## The density, density of states near the Fermi level, net spin moment per atom and volume per atom of crystals of space group I4/mmm

In the following table I have gathered the density, density of states near the Fermi level, net spin moment per atom and volume per atom of 11 crystals of space group I4/mmm, which were obtained from PBEsol calculations carried out in Quantum ESPRESSO 7.5.

```
crystal      density (g/cm³)  DOS within 0.2 eV of the Fermi level (states/eV per atom)  net moment per atom (μB)  volume per atom (Å³)
FeCo2Pd                  9.8                                                      0.951                       1.6                11.854
BaCrSb2                  6.3                                                      0.732                       0.0                28.586
VPt3                    18.4                                                      0.931                       0.1                14.359
RbFe2As2                 5.8                                                      0.820                       0.3                19.781
BaVSb2                   6.3                                                      0.702                       0.0                28.239
Co2Rh2Ru                11.4                                                      1.136                       0.8                12.366
Co4Pt5                  16.9                                                      0.951                       1.0                13.191
TlCo2S2                  7.6                                                      0.646                       0.3                16.877
Mn3Al                    6.7                                                      0.953                       0.4                11.964
TlCo2Se2                 8.5                                                      0.716                       0.4                18.740
Ba2Fe2S2OF2              5.4                                                      0.423                       0.9                17.317
```

In most cases, the crystals with a higher density of states near the Fermi level are the ones whose volume per atom is smaller, so the two properties tend to change in opposite directions. BaCrSb2 does not follow this trend, however: its density of states near the Fermi level is higher than that of Ba2Fe2S2OF2 (0.732 states/eV per atom against 0.423 states/eV per atom), yet its volume per atom, 28.586 Å³, is larger than the 17.317 Å³ of Ba2Fe2S2OF2.

In terms of density of states near the Fermi level, BaVSb2 and TlCo2Se2 are almost the same (0.702 states/eV per atom against 0.716 states/eV per atom), whereas their volume per atom is clearly different (28.239 Å³ against 18.740 Å³). The mean density of states near the Fermi level of the other crystals is 0.888 states/eV per atom, while the 3 that contain barium reach a mean of 0.619 states/eV per atom. The two ends of the range of density of states near the Fermi level are Co2Rh2Ru, with the highest density of states near the Fermi level of 1.136 states/eV per atom, and Ba2Fe2S2OF2, with the lowest density of states near the Fermi level of 0.423 states/eV per atom.